Crystals of space group Pm that contain silicon and their computed density of states near the Fermi level, formation energy and lattice parameter a

This table covers 11 crystals of space group Pm that contain silicon. The columns give density of states near the Fermi level, formation energy and lattice parameter a, calculated with vdW-DF-cx using SIESTA. The mean atomic mass column is derived from the formula alone. These results do not tell us whether every crystal here can be made. Some of them exist only on paper.

\begin{tabular}{lrrrr}
\hline
crystal & DOS within 0.2 eV of the Fermi level (states/eV per atom) & formation energy (eV/atom) & mean atomic mass (u) & a (Å) \\
\hline
TiNi3Si3Ge & 0.567 & -0.369 & 47.60 & 5.7336 \\
TiPt3Si3Ge & 0.561 & -0.565 & 98.75 & 5.6174 \\
TiPd3Si3Ge & 0.499 & -0.452 & 65.50 & 5.9321 \\
Ti3NbSi4 & 0.485 & -0.771 & 43.61 & 5.0119 \\
Ti3TaSi4 & 0.480 & -0.740 & 54.61 & 5.0017 \\
TiIr3Si3Ge & 0.477 & -0.554 & 97.68 & 5.5241 \\
ZrTi3Si3Ge & 0.379 & -0.796 & 48.96 & 5.1222 \\
ZrTi3Si4 & 0.302 & -0.842 & 43.40 & 5.0818 \\
CoPt3Si3Ge & 0.288 & -0.597 & 100.13 & 5.5022 \\
ZrHf3Si3Ge & 0.267 & -0.846 & 97.95 & 5.2836 \\
PdPt3Si2Ge2 & 0.255 & -0.530 & 111.64 & 5.7988 \\
\hline
\end{tabular}

The lattice parameter a ranges from 5.0017 Å for Ti3TaSi4 to 5.9321 Å for TiPd3Si3Ge. As a tendency, a higher formation energy goes with a larger lattice parameter a. The tendency does not hold for Ti3TaSi4 and ZrHf3Si3Ge. Ti3TaSi4 has a higher formation energy (−0.740 eV/atom vs. −0.846 eV/atom). Its lattice parameter a is nonetheless smaller (5.0017 Å vs. 5.2836 Å). Averaged over the 8 crystals that contain germanium, the lattice parameter a is 5.5643 Å. The remaining crystals give 5.0318 Å.